# Crystals that contain phosphorus: minimum direct gap, shear modulus and elastic constant C11

This data set lists the minimum direct gap, shear modulus and elastic constant C11 of 7 crystals that contain phosphorus. All values were calculated with optB88-vdW in SIESTA 5.4.2.

| crystal | minimum direct gap (eV) | shear modulus (GPa) | C11 (GPa) |
|---|---|---|---|
| AlBP2 (R3m) | 1.489 | 71 | 188.26 |
| CaCdPF (P4/nmm) | 1.310 | 29 | 132.28 |
| GaBAsP (R3m) | 1.088 | 68 | 182.80 |
| CdPbPF (P4/nmm) | 1.063 | 20 | 109.51 |
| GaP (P6_3/mmc) | 0.750 | 21 | 183.92 |
| B2PN (P-4m2) | 0.744 | 208 | 493.00 |
| InBSbP (R3m) | 0.576 | 43 | 127.25 |

The values of elastic constant C11 span from 109.51 GPa (CdPbPF) up to 493.00 GPa (B2PN). On the whole, shear modulus and elastic constant C11 rise together: where the shear modulus is higher, the elastic constant C11 tends to be higher as well. InBSbP and GaP go against this tendency. The shear modulus of InBSbP is higher (43 GPa compared with 21 GPa), but its elastic constant C11, at 127.25 GPa, is lower than the 183.92 GPa of GaP.